### Table of band gap, mean nearest-neighbour distance and maximum zone-centre phonon frequency without LO shift for crystals that contain indium

I calculated the band gap, mean nearest-neighbour distance and maximum zone-centre phonon frequency without LO shift of 15 crystals that contain indium with r2SCAN, using the unnamed code, and the values are collected in the table below.

```
crystal,structure,band gap (eV),mean nearest-neighbour distance (Å),"max. phonon at Γ, no LO shift (cm⁻¹)"
La2InFeO6,R-3,1.49,2.10,661.6
AlIn3As4,P-43m,0.70,2.54,328.0
LiInO2,I4_1/amd,2.55,2.17,562.4
In4BiSb3,P-43m,0.00,2.85,168.3
In4SbP3,R3m,0.00,2.59,322.8
AlIn2Sb2P,P3m1,0.00,2.60,411.8
InPS4,I-4,2.87,2.12,546.6
In2Rh,P4/mmm,0.00,2.74,208.7
AlInB2P4,Amm2,0.66,2.15,664.5
Al2GaInSb4,P3m1,0.28,2.69,323.9
NbInO4,C2/m,3.99,1.94,895.9
InMoO4,Cmmm,0.67,1.98,799.3
GaIn3As4,Pmm2,0.17,2.55,244.7
ScInW2O8,P-3m1,3.57,1.89,1013.0
GaIn3Te4,Cmmm,0.00,3.07,127.5
```

The maximum zone-centre phonon frequency without LO shift ranges from 127.5 cm⁻¹ for GaIn3Te4 up to 1013.0 cm⁻¹ for ScInW2O8. As far as I can see, maximum zone-centre phonon frequency without LO shift tends to drop as mean nearest-neighbour distance rises in this set. AlIn2Sb2P and GaIn3As4 don't fit the trend. Although AlIn2Sb2P has the larger mean nearest-neighbour distance (2.60 Å versus 2.55 Å), its maximum zone-centre phonon frequency without LO shift is higher: 411.8 cm⁻¹ against 244.7 cm⁻¹.